Calculated estimated Vickers hardness, longitudinal speed of sound, Poisson's ratio and transverse speed of sound of crystals that contain aluminium

Listed below are the estimated Vickers hardness, longitudinal speed of sound, Poisson's ratio and transverse speed of sound of 9 crystals that contain aluminium, as calculated in VASP 6.6.1 with PBEsol.

| crystal | estimated Vickers hardness (GPa) | longitudinal speed of sound (km/s) | Poisson's ratio | transverse speed of sound (km/s) |
|---|---|---|---|---|
| AlIn4Sb5 (I-4m2) | 3.25 | 3.67 | 0.2904 | 1.99 |
| Al3In3SbAs3P2 (P31m) | 4.74 | 4.84 | 0.2899 | 2.63 |
| AlIn3Sb4 (Pmm2) | 3.33 | 3.72 | 0.2880 | 2.03 |
| AlInP2 (P-4m2) | 5.75 | 5.85 | 0.2866 | 3.20 |
| Al4SbAsP2 (P-42m) | 5.83 | 6.14 | 0.2744 | 3.42 |
| Al3As2P (Imm2) | 6.26 | 6.35 | 0.2717 | 3.55 |
| Al4As3P (Pmm2) | 6.19 | 6.21 | 0.2708 | 3.48 |
| AlSb (Pa-3) | 4.56 | 4.50 | 0.2638 | 2.55 |
| Al2Ga3Sb4As (Cm) | 4.83 | 4.45 | 0.2589 | 2.54 |

Of the crystals in the table, Al3As2P has the highest longitudinal speed of sound (6.35 km/s) and AlIn4Sb5 the lowest (3.67 km/s). Sorting the table by longitudinal speed of sound or by transverse speed of sound yields an identical order of the crystals.